Longitudinal speed of sound, Poisson's ratio, elastic constant C44 and shear modulus of crystals of three elements

We calculated the longitudinal speed of sound, Poisson's ratio, elastic constant C44 and shear modulus of 14 crystals of three elements with MACE-MPA-0, using MACE 0.3.16. The results are listed below.

| crystal | longitudinal speed of sound (km/s) | Poisson's ratio | C44 (GPa) | shear modulus (GPa) |
|---|---|---|---|---|
| TiIn3O6 (R3) | 5.74 | 0.34 | 51 | 52 |
| MgZn5O6 (P3m1) | 6.07 | 0.36 | 37 | 41 |
| CoNiRu2 (P3m1) | 6.12 | 0.27 | 104 | 124 |
| Pt2SiGe (P4mm) | 4.39 | 0.35 | 51 | 59 |
| TiFe2Pd (P4mm) | 5.19 | 0.35 | 71 | 51 |
| Ga2GeSe (I-42d) | 3.76 | 0.33 | 25 | 17 |
| HfTiC (R3m) | 5.03 | 0.31 | 37 | 63 |
| AlMo4Se8 (F-43m) | 4.53 | 0.31 | 39 | 36 |
| FeCo2Pd2 (I4/mmm) | 4.80 | 0.35 | 101 | 53 |
| ThZnIr (P-62m) | 3.59 | 0.35 | 44 | 39 |
| TiFeTe (half-Heusler) | 5.81 | 0.36 | 50 | 58 |
| Mn3AlC (Pm-3m) | 7.02 | 0.25 | 96 | 98 |
| YScO3 (R-3) | 7.32 | 0.30 | 71 | 69 |
| HfMoGe (I4mm) | 4.93 | 0.33 | 71 | 69 |

Crystals with a higher shear modulus mostly have a higher elastic constant C44 as well. The tendency does not hold for HfTiC and TiFe2Pd. Although HfTiC has a higher shear modulus (63 GPa against 51 GPa), its elastic constant C44 of 37 GPa is lower than the 71 GPa of TiFe2Pd. Of all entries, CoNiRu2 has the highest elastic constant C44 (104 GPa) and Ga2GeSe the lowest elastic constant C44 (25 GPa).